Each of the 10 vanadium-doped crystals in the table was calculated with PET-OMAD-S in UPET 0.3.1, and the columns give the change in volume per atom, distance to the site's neighbours and substitution energy that came out.

```
crystal    crystal structure                                                            defect  change in volume (%)  mean distance to neighbours (Å)  substitution energy (eV)
TiTaAl6               P4/mmm  V-doped, +1% biaxial strain in the (001) plane, cell of 32 atoms                  −0.6                            2.802                       0.7
TiNiSi2                 Pmmm                                         V-doped, cell of 32 atoms                  −0.7                            2.558                       0.6
MoN                   P6_3mc                                         V-doped, cell of 32 atoms                  −0.8                            2.113                      −1.3
ReMoO6                  P4mm                                         V-doped, cell of 32 atoms                  −0.8                            1.879                      −0.3
WN                    P6_3mc                                         V-doped, cell of 32 atoms                  −0.8                            2.141                      −1.9
Ti2GeC              P6_3/mmc                                         V-doped, cell of 32 atoms                  −0.8                            2.038                       0.7
W3MoO12                   P4                                         V-doped, cell of 32 atoms                  −0.9                            1.834                       1.6
TiMoC2                  R-3m                                         V-doped, cell of 28 atoms                  −1.0                            2.111                      −1.0
WMoO6                 P4/nmm                                         V-doped, cell of 32 atoms                  −1.0                            1.837                       0.6
Li2PtOsO6                R-3                                         V-doped, cell of 40 atoms                  −1.5                            1.866                      −4.4
```

Crystals with a larger distance to the site's neighbours tend to have a larger change in volume per atom as well, though this is not a strict rule. Compare V-doped TiMoC2 with V-doped ReMoO6. Although V-doped TiMoC2 has a larger distance to the site's neighbours (2.111 Å versus 1.879 Å), its change in volume per atom is smaller (−1.0 % versus −0.8 %). We see the same kind of deviation for V-doped Li2PtOsO6 relative to V-doped W3MoO12. Its distance to the site's neighbours is larger (1.866 Å, compared with 1.834 Å for V-doped W3MoO12), and still its change in volume per atom is smaller, at −1.5 % as opposed to −0.9 %. A similar distance to the site's neighbours does not mean a similar change in volume per atom. V-doped W3MoO12 and V-doped Li2PtOsO6 have 1.834 Å and 1.866 Å for the distance to the site's neighbours, but −0.9 % and −1.5 % for the change in volume per atom.

The defect energies are for neutral defects, with atoms exchanged with the pure elements.